The table lists minimum direct gaps for 8 crystals of two elements, calculated with B1WC in VASP. Structures were relaxed beforehand with HSE06+D3. Only the mean atomic mass is not a calculated quantity, as it is set by the formula.

```
crystal            mean atomic mass (u)  minimum direct gap (eV)
Se2C (Pnma)                        56.7                      3.5
HfSe2 (CdI2 type)                 112.1                      2.3
AsCl3 (R-3)                        45.3                      5.1
SnS2 (R-3m)                        60.9                      2.4
Se2C (P4_2/mnm)                    56.7                      3.4
InSe (P6_3/mmc)                    96.9                      1.3
SO2 (Aea2)                         21.4                      5.0
CO2 (Pbcn)                         14.7                      8.3
```

Of all entries, CO2 has the largest minimum direct gap, at 8.3 eV, and InSe the smallest, at 1.3 eV. Crystals whose minimum direct gap is larger tend to have a lower mean atomic mass. Compared with InSe, HfSe2 has a larger minimum direct gap (2.3 eV, 1.3 eV) and still a higher mean atomic mass (112.1 u, 96.9 u). For the 4 entries that contain selenium, the mean minimum direct gap comes to 2.6 eV, compared with 5.2 eV for the rest.